Computed values for films that contain indium: ionisation energy, minimum direct gap and electron affinity

For each of 12 films that contain indium, the table gives the ionisation energy, minimum direct gap and electron affinity as calculated with PBEsol in GPAW. Each structure had first been relaxed with r2SCAN.

```
crystal         crystal structure    film  ionisation energy (eV)  minimum direct gap (eV)  electron affinity (eV)
InSb(110)             zinc blende   7.0 Å                     4.5                      0.8                     4.3
AlIn2Sb3(010)                Imm2   6.8 Å                     4.6                      0.7                     4.4
AlIn2As3(010)                Imm2  18.9 Å                     4.9                      0.7                     4.2
GaInSbP(11-20)               P3m1   6.3 Å                     4.9                      0.7                     4.5
LiInO2(110)              I4_1/amd   4.6 Å                     5.0                      1.3                     3.9
Ga3In2As5(010)                 Cm   6.2 Å                     5.0                      0.7                     4.6
InCl(001)                    Cmcm  15.8 Å                     5.0                      1.7                     3.4
GaInAs2(11-20)               P3m1   8.3 Å                     5.1                      1.3                     3.8
Ga2InAs2P(100)               Imm2   6.1 Å                     5.1                      0.9                     4.7
GaIn3P4(010)                   Cm   8.1 Å                     5.4                      1.6                     3.7
AlInAsP(11-20)               P3m1   8.2 Å                     5.4                      1.8                     3.7
InTlS2(100)                I4/mcm  11.6 Å                     5.8                      1.0                     4.8
```

On the whole, a larger electron affinity goes with a smaller minimum direct gap. The tendency does not hold for InTlS2(100) and AlIn2As3(010). Here the crystal with the larger electron affinity, InTlS2(100) (4.8 eV against 4.2 eV), has the larger minimum direct gap (1.0 eV against 0.7 eV). At 4.8 eV, the electron affinity of InTlS2(100) is the largest in the table. The electron affinity of InCl(001), at 3.4 eV, is the smallest.